Calculated minimum direct gaps of 8 crystals that contain germanium (LDA, GPAW). Geometries come from a prior relaxation with rev-vdW-DF2. The formula alone gives the mean atomic mass. It is not a calculated result.

```
crystal,mean atomic mass (u),minimum direct gap (eV)
GeBi2Sb2Te7 (P-3m1),136,0.224
In2Ge2O5 (P-3m1),51,0.388
GeSnSe2 (Pmn2_1),87,0.755
GeSn3O4 (I4mm),62,1.741
ZrGeO3 (I4/m),42,1.847
ZnGeO2 (P4/nmm),43,2.010
MgGeSn2O6 (R3),43,2.076
MgGeO2 (Cmc2_1),32,2.319
```

At 2.319 eV, the minimum direct gap of MgGeO2 is the largest minimum direct gap in the table. At 0.224 eV, that of GeBi2Sb2Te7 is the smallest minimum direct gap. Crystals with a higher mean atomic mass mostly have a smaller minimum direct gap. MgGeSn2O6 is an exception: its mean atomic mass is higher than that of ZrGeO3 (43 u against 42 u), yet its minimum direct gap is larger (2.076 eV against 1.847 eV).